# Mean nearest-neighbour distance, minimum direct gap and density across crystals that contain tin, as calculated

Using LDA+U as implemented in SIESTA 5.4.2, we computed the mean nearest-neighbour distance, minimum direct gap and density of 11 crystals that contain tin, and the table shows them side by side.

```
crystal             mean nearest-neighbour distance (Å)  minimum direct gap (eV)  density (g/cm³)
Ti2SnPb3O9 (Cmmm)                                2.1027                    2.616            8.676
Sr2HfSnO6 (I4/m)                                 2.1464                    4.191            7.221
Ba3ZrSn2O9 (Cmmm)                                2.2246                    2.365            6.974
SnO2 (rutile)                                    2.0625                    0.595            6.844
Ba2TiSnO6 (Amm2)                                 2.1431                    2.223            6.786
BaSrTiSnO6 (Pmmm)                                2.1371                    3.058            6.321
TiGeSn2O8 (P-1)                                  1.9388                    1.998            6.135
Sr2ZrSnO6 (I4/m)                                 2.1590                    3.991            6.037
ZrMn2SnO6 (R3)                                   2.0513                    2.201            5.874
SrTi2SnO6 (P4/mmm)                               2.1010                    1.942            5.632
Ti3SnO8 (Immm)                                   1.9641                    1.860            4.989
```

Across the table, mean nearest-neighbour distances run from 1.9388 Å for TiGeSn2O8 to 2.2246 Å for Ba3ZrSn2O9. Where the mean nearest-neighbour distance is larger, the minimum direct gap is usually larger too. The rule does not hold for every pair. SnO2 has a larger mean nearest-neighbour distance than TiGeSn2O8 (2.0625 Å against 1.9388 Å), yet a smaller minimum direct gap (0.595 eV against 1.998 eV). The same holds for Ba3ZrSn2O9 compared with Sr2HfSnO6. Although Ba3ZrSn2O9 has a larger mean nearest-neighbour distance (2.2246 Å versus 2.1464 Å), its minimum direct gap of 2.365 eV is smaller than the value of 4.191 eV for Sr2HfSnO6.